Calculated values only: Poisson's ratio and lattice parameter a of 8 crystals of space group P6/mmm that contain germanium, obtained with MACE at the MACE-MPA-0 level. The mean atomic mass is not a calculated result. It follows directly from the formula.

```
crystal	Poisson's ratio	a (Å)	mean atomic mass (u)
CdCo6Ge6	0.336	5.11	69
MnCoGe2	0.256	5.01	65
BaGe5	0.309	4.84	83
MnIrGe2	0.285	5.31	98
YMn6Si4Ge2	0.220	5.07	52
GaIr3Ge2	0.330	5.45	132
GaCo3Ge2	0.272	5.03	65
GaRh3Ge2	0.307	5.46	87
```

Broadly, where the Poisson's ratio is higher, the mean atomic mass is higher too. Compare CdCo6Ge6 with MnIrGe2. The Poisson's ratio of CdCo6Ge6 is 0.336, that of MnIrGe2 0.285, and yet the mean atomic mass of CdCo6Ge6 (69 u) is lower than that of MnIrGe2 (98 u). Series with one element replaced by the next heavier one in its group: GaCo3Ge2 0.272, GaRh3Ge2 0.307, GaIr3Ge2 0.330. The Poisson's ratio increases at each step.